Table of maximum atomic spin moment and band gap for single layers

This report covers 8 single layers. Their maximum atomic spin moment and band gap were obtained from MS2 calculations carried out with GPAW. The crystal structures were relaxed beforehand with PBEsol, a different method from the one used for these values.

```
crystal    max. spin moment of an atom (μB)  band gap (eV)
VMn2SbTe5                             4.165          0.000
CrGeTe3                               2.753          0.341
VCrBr3Cl3                             2.714          1.418
VMn2SbSe5                             4.264          0.000
HfVSe4                                1.335          0.000
VMn2SbS5                              4.238          0.000
CoBr2                                 2.486          1.234
FeTe                                  1.894          0.000
```

Taken side by side, the maximum atomic spin moment and the band gap of these crystals scatter without a clear pattern. The 3 crystals that contain antimony have a mean maximum atomic spin moment of 4.222 μB, the others one of 2.236 μB. A similar maximum atomic spin moment does not mean a similar band gap. CrGeTe3 and VCrBr3Cl3 have 2.753 μB and 2.714 μB for the maximum atomic spin moment, but 0.341 eV and 1.418 eV for the band gap.